The calculations used PBEsol in VASP and cover 7 point defects in crystals that contain gallium. For each, the table gives the density of states near the Fermi level, distance to the site's neighbours and change in volume per atom.

| crystal | crystal structure | defect | DOS within 0.4 eV of the Fermi level (states/eV per atom) | mean distance to neighbours (Å) | change in volume (%) |
|---|---|---|---|---|---|
| Ga4SbAs2P | R3m | 12.5% Si | 0.1 | 2.3685 | −0.639 |
| GaIn2Sb3 | P3m1 | Zn-doped, cell of 24 atoms | 0.2 | 2.6113 | −2.325 |
| Ga2InBi2Sb | P3m1 | Pb-doped, cell of 24 atoms | 0.2 | 2.9959 | 2.988 |
| Ga4Sb3P | P-43m | 16.7% Se | 0.2 | 2.5981 | −0.874 |
| Hf2GaSb3 | P-4m2 | Zn-doped, cell of 24 atoms | 0.4 | 2.8518 | −0.115 |
| Ti3Ga4Mo3 | Amm2 | 12.5% Si | 0.5 | 2.5557 | −0.774 |
| Al2GaCo2 | P3m1 | Zn-doped, cell of 30 atoms | 0.7 | 2.4006 | −0.022 |

We find no clear link between the change in volume per atom and the distance to the site's neighbours in this set. The distance to the site's neighbours is largest for Pb-doped Ga2InBi2Sb and smallest for Ga4SbAs2P with 12.5% Si.